The calculations cover 8 crystals that contain iridium. They were run with PET-OMat-S in UPET. The table collects the resulting Poisson's ratio, formation energy and maximum zone-centre phonon frequency without LO shift.

<table>
<tr><th>crystal</th><th>Poisson's ratio</th><th>formation energy (eV/atom)</th><th>max. phonon at Γ, no LO shift (cm⁻¹)</th></tr>
<tr><td>Pd2Ir7 (P-31m)</td><td>0.28</td><td>0.0752</td><td>196.9</td></tr>
<tr><td>Pd3Ir (P-3m1)</td><td>0.36</td><td>0.0636</td><td>205.0</td></tr>
<tr><td>CoIr2Ru (Cm)</td><td>0.29</td><td>0.0293</td><td>239.3</td></tr>
<tr><td>Co4NiCu2Ir (P2/m)</td><td>0.31</td><td>0.1297</td><td>290.2</td></tr>
<tr><td>AlCoCuIr (F-43m)</td><td>0.34</td><td>−0.2692</td><td>317.8</td></tr>
<tr><td>AlCoNiIr (F-43m)</td><td>0.38</td><td>−0.3098</td><td>324.3</td></tr>
<tr><td>Pd3Pt2IrSi3 (Pm)</td><td>0.36</td><td>−0.6132</td><td>385.5</td></tr>
<tr><td>AlCuIr (Pmmm)</td><td>0.33</td><td>−0.2884</td><td>391.3</td></tr>
</table>

The formation energy is highest for Co4NiCu2Ir (0.1297 eV/atom). It is lowest for Pd3Pt2IrSi3 (−0.6132 eV/atom). The maximum zone-centre phonon frequency without LO shift and the formation energy tend to move in opposite directions. A higher maximum zone-centre phonon frequency without LO shift mostly comes with a lower formation energy. One exception is Co4NiCu2Ir against Pd3Ir. Co4NiCu2Ir has the higher maximum zone-centre phonon frequency without LO shift (290.2 cm⁻¹ against 205.0 cm⁻¹). Yet its formation energy is higher: 0.1297 eV/atom against 0.0636 eV/atom. Among the crystals that contain aluminium, 3 in all, the mean formation energy is −0.2891 eV/atom. Among the remaining ones it is −0.0631 eV/atom. Compare Pd3Pt2IrSi3 with AlCuIr. The maximum zone-centre phonon frequency without LO shift is almost equal, 385.5 cm⁻¹ against 391.3 cm⁻¹. The formation energy, however, is −0.6132 eV/atom against −0.2884 eV/atom.